# Crystals that contain phosphorus: minimum direct gap and volume per atom

This table summarizes minimum direct gap and volume per atom of 18 crystals that contain phosphorus, as computed at the LAK level with VASP. Mean atomic mass is derived from composition, not from the calculations.

```
crystal      structure  minimum direct gap (eV)  volume per atom (Å³)  mean atomic mass (u)
In4P3N           P-43m                     0.28                 23.73                 70.78
In4As3P             Cm                     0.50                 29.14                 89.38
Ga4SbP3           Amm2                     0.51                 23.26                 61.70
AlInSbP           P3m1                     0.59                 28.61                 73.63
LaP          rock salt                     0.68                 28.75                 84.94
In2BP3           I-4m2                     0.87                 21.14                 55.56
Al2SbP             R3m                     0.98                 25.45                 51.67
ZnSiP2           P-4m2                     1.27                 19.42                 38.85
RuP4            P2_1/c                     1.34                 16.00                 44.99
Ga3As2P          I-4m2                     1.47                 22.90                 65.00
Al2BP3           I-4m2                     1.74                 17.64                 26.28
AlBPN           Pmc2_1                     1.75                 11.68                 20.69
Ga5As2P3         I-4m2                     1.86                 22.12                 59.14
Al2GaInP4           Pm                     2.08                 22.21                 45.30
Ga4InP5          I-4m2                     2.09                 22.08                 54.86
GaAlP2          Pmn2_1                     2.24                 20.91                 39.66
AlP        zinc blende                     4.40                 20.77                 28.98
Mg2PN3          Cmc2_1                     5.43                 10.80                 20.27
```

The largest minimum direct gap in the table belongs to Mg2PN3 (5.43 eV), the smallest to In4P3N (0.28 eV). In general, mean atomic mass falls as minimum direct gap rises in this set.

For Ga5As2P3 and ZnSiP2, the trend is reversed: 1.86 eV against 1.27 eV in minimum direct gap, but 59.14 u against 38.85 u in mean atomic mass, so the mean atomic mass of Ga5As2P3 is higher. Likewise, Ga4InP5 shows a larger minimum direct gap than Al2BP3 (2.09 eV versus 1.74 eV), while its mean atomic mass (54.86 u) is higher than that of Al2BP3 (26.28 u).